Volume per atom, density and band gap in a set of crystals with the wurtzite structure

The table lists the volume per atom, density and band gap of 12 crystals with the wurtzite structure. All values were calculated with r2SCAN+D3(BJ) in VASP 6.6.1.

| crystal | volume per atom (Å³) | density (g/cm³) | band gap (eV) |
|---|---|---|---|
| InSb | 34.7 | 5.665 | 0.146 |
| GaSb | 28.4 | 5.606 | 0.446 |
| InAs | 28.1 | 5.609 | 0.210 |
| ZnTe | 28.1 | 5.705 | 1.926 |
| MgSe | 25.7 | 3.330 | 3.437 |
| InP | 25.4 | 4.769 | 1.189 |
| CuBr | 22.2 | 5.372 | 0.972 |
| LiCl | 19.9 | 1.767 | 6.771 |
| CuCl | 18.9 | 4.360 | 1.044 |
| MgO | 11.6 | 2.896 | 4.270 |
| BP | 11.5 | 3.018 | 1.146 |
| SiC | 10.2 | 3.255 | 2.643 |

Among these crystals, the volume per atom is largest for InSb (34.7 Å³). It is smallest for SiC (10.2 Å³). Crystals with a larger volume per atom mostly have a higher density as well. LiCl and SiC form an exception. LiCl has the larger volume per atom of the two, with 19.9 Å³ against 10.2 Å³. Its density, however, is lower, with 1.767 g/cm³ against 3.255 g/cm³. Density equals the mean atomic mass in u divided by the volume per atom in Å³. This ratio times 1.6605 is the density in g/cm³. In the series InP 25.4 Å³, InAs 28.1 Å³, InSb 34.7 Å³, one element is replaced by the next one down its group. The volume per atom increases with each step.